Below are 9 crystals of space group Pm with their density of states near the Fermi level and formation energy, all calculated with PBEsol using Quantum ESPRESSO 7.5.

```
crystal,DOS within 0.2 eV of the Fermi level (states/eV per atom),formation energy (eV/atom)
AlCd2Ni,0.4,-0.068
Ga2In2SbP3,0.0,-0.200
Ni3WSi3Ge,0.4,-0.308
CrCo2NiB4,0.5,-0.401
Ni2Pd2Si3Ge,0.3,-0.506
NbW2CN2,0.3,-0.515
PdPt3SiGe3,0.2,-0.555
Ni3Pt3Si2Ge,0.2,-0.559
HfTiV2Si4,0.6,-0.647
```

The density of states near the Fermi level gives no clear guide to the formation energy here. Those that contain silicon, 5 in all, average -0.515 eV/atom in formation energy. The remaining crystals average -0.296 eV/atom.